A survey of density, birefringence, volume per atom and electronic permittivity in crystals of two elements

The table below lists the calculated density, birefringence, volume per atom and electronic permittivity of 12 crystals of two elements, obtained with PBE+D3(BJ) in VASP 6.6.1.

| crystal | structure | density (g/cm³) | birefringence, extraordinary less ordinary index | volume per atom (Å³) | electronic relative permittivity |
|---|---|---|---|---|---|
| SbI3 | R-3 | 5.2 | −0.3384 | 40.36 | 7.6 |
| BaCl2 | CdI2 type | 3.2 | −0.1188 | 35.47 | 2.8 |
| BiBr3 | P-31m | 5.3 | −0.2950 | 35.31 | 4.9 |
| KBr | CsCl type | 3.2 | 0.0000 | 30.83 | 2.9 |
| MgBr2 | CdI2 type | 3.9 | −0.0920 | 26.30 | 3.4 |
| MgSe | wurtzite | 3.3 | 0.0287 | 25.83 | 4.6 |
| MgSe | zinc blende | 3.3 | 0.0000 | 25.82 | 4.6 |
| MgCl2 | R-3m | 2.4 | −0.0740 | 22.05 | 2.9 |
| BeSe | zinc blende | 4.4 | 0.0000 | 16.71 | 6.1 |
| LiCl | rock salt | 2.2 | 0.0000 | 15.97 | 3.0 |
| GeC | zinc blende | 5.9 | 0.0000 | 11.96 | 7.9 |
| AlN | wurtzite | 3.3 | 0.0516 | 10.40 | 4.5 |

There is a general trend for the density to be higher where the electronic permittivity is higher. LiCl does not fit this tendency: its electronic permittivity is higher than that of BaCl2 (3.0 against 2.8), yet its density is lower (2.2 g/cm³ against 3.2 g/cm³).

Taken as a group, the 3 crystals that contain chlorine show a mean electronic permittivity of 2.9. For the remaining crystals the mean is 5.2. Among these crystals, GeC has the highest electronic permittivity at 7.9, while BaCl2 has the lowest at 2.8.